# Results for crystals of space group R3: effective electron mass and band gap

The table covers 9 crystals of space group R3. Their effective electron mass and band gap were obtained from calculations with TPSS in VASP 6.6.1. The crystal structures had been relaxed beforehand with PBE.

| crystal | electron mass (mₑ) | band gap (eV) |
|---|---|---|
| Li2TaPO6 | 1.259 | 3.69 |
| Li2TaAsO6 | 0.711 | 2.83 |
| Ag6BiSbSe6 | 0.380 | 0.74 |
| Li2TaSbO6 | 0.679 | 3.11 |
| ScAl2GaO6 | 0.415 | 4.54 |
| Al3InO6 | 0.340 | 3.59 |
| LaFe2BiO6 | 2.071 | 0.50 |
| Hf2AgSbO6 | 1.180 | 2.95 |
| ScGaIn2O6 | 0.268 | 2.33 |

In the table, ScGaIn2O6 has the smallest effective electron mass, 0.268 mₑ, and LaFe2BiO6 the largest, 2.071 mₑ. The band gap does not follow the effective electron mass in any clear way.